Density of states near the Fermi level and Fermi velocity of crystals of two elements

The table lists the density of states near the Fermi level and Fermi velocity of 6 crystals of two elements, calculated with LAK in VASP. Structure relaxation had been done separately with PBE. The mean atomic mass column is derived from the formula, not from the calculations.

```
crystal             mean atomic mass (u)  DOS within 0.2 eV of the Fermi level (states/eV per atom)  mean Fermi velocity (×10⁵ m/s)
RuRe (P-3m1)                      143.64                                                      0.735                             5.7
IrRu2 (CdI2 type)                 131.45                                                      0.920                             6.1
MoSb (WC type)                    108.86                                                      0.402                             6.0
TiCo (R-3m)                        53.40                                                      0.966                             3.8
CoRh (R-3m)                        80.92                                                      0.842                             4.8
AlPd3 (Cu3Au type)                 86.56                                                      0.704                             3.8
```

As a tendency, the Fermi velocity increases with the mean atomic mass. RuRe has a higher mean atomic mass than IrRu2, 143.64 u against 131.45 u. Its Fermi velocity is nevertheless lower, 5.7 ×10⁵ m/s against 6.1 ×10⁵ m/s.